**Results for films that contain oxygen: electron affinity and band gap**

Here you find 12 films that contain oxygen. For each of them, the electron affinity and band gap were calculated with PBEsol+D3(BJ) in SIESTA, and the table shows the results. The crystal structures were relaxed beforehand with PBE, a different method from the one used for these calculations.

| crystal | crystal structure | film | electron affinity (eV) | band gap (eV) |
|---|---|---|---|---|
| GeSnO4(100) | Pmn2_1 | 9.3 Å | 6.335 | 0.2 |
| AlInCdO4(11-20) | R3m | 8.4 Å | 4.729 | 1.1 |
| MgPbO2(100) | P4/nmm | 9.6 Å | 3.373 | 1.5 |
| GaInO3(100) | C2/m | 12.9 Å | 5.174 | 1.5 |
| Zn3GeO4(11-20) | R3m | 5.1 Å | 4.213 | 1.5 |
| MgZn2CdO4(11-20) | P3m1 | 5.0 Å | 4.074 | 1.6 |
| LaSO(110) | Cmce | 5.4 Å | 1.721 | 2.2 |
| Mg2ZnO3(010) | Immm | 8.5 Å | 2.381 | 2.6 |
| SiGeO4(001) | P2_1 | 14.3 Å | 5.360 | 2.6 |
| LiAlO2(11-20) | R-3m | 7.1 Å | 2.447 | 3.3 |
| MgBe3O4(010) | Cm | 7.1 Å | 1.641 | 4.3 |
| Al2O3(0001) | R-3c | 8.8 Å | 1.842 | 4.8 |

In most cases, the crystals whose band gap is larger are those whose electron affinity is smaller. Not every pair fits. Take SiGeO4(001) (band gap 2.6 eV, electron affinity 5.360 eV) and MgPbO2(100) (band gap 1.5 eV, electron affinity 3.373 eV): SiGeO4(001) has the larger band gap, yet its electron affinity is larger.